# Results for crystals that contain iodine: maximum zone-centre phonon frequency without LO shift, mean nearest-neighbour distance, refractive index and minimum optical phonon frequency

This table gives calculated values, not measured ones: the maximum zone-centre phonon frequency without LO shift, mean nearest-neighbour distance, refractive index and minimum optical phonon frequency of 7 crystals that contain iodine, obtained with r2SCAN+D4 in the unnamed plane-wave code.

```
crystal,"max. phonon at Γ, no LO shift (cm⁻¹)",mean nearest-neighbour distance (Å),long-wavelength refractive index,min. optical phonon at Γ (cm⁻¹)
K3SI (R3),229.0,3.1534,1.65,34.06
CaI2 (Pnnm),194.3,3.1172,1.90,34.97
HgH4C3I2N (P-1),3157.0,1.5586,1.92,15.34
Li3SI (R3),483.3,2.5241,1.96,43.76
SrBiIO2 (Cmcm),539.8,2.5334,2.12,57.52
AcI3 (P6_3/m),114.0,3.4245,2.14,52.17
BiSI (Pnma),295.1,2.7978,2.89,25.23
```

Where the mean nearest-neighbour distance is larger, the maximum zone-centre phonon frequency without LO shift is mostly lower. Counter to this tendency, the maximum zone-centre phonon frequency without LO shift of K3SI (229.0 cm⁻¹) is higher than that of CaI2 (194.3 cm⁻¹), even though the mean nearest-neighbour distance of K3SI is larger (3.1534 Å vs 3.1172 Å). Of all entries, AcI3 reaches the largest mean nearest-neighbour distance (3.4245 Å), while HgH4C3I2N shows the smallest (1.5586 Å).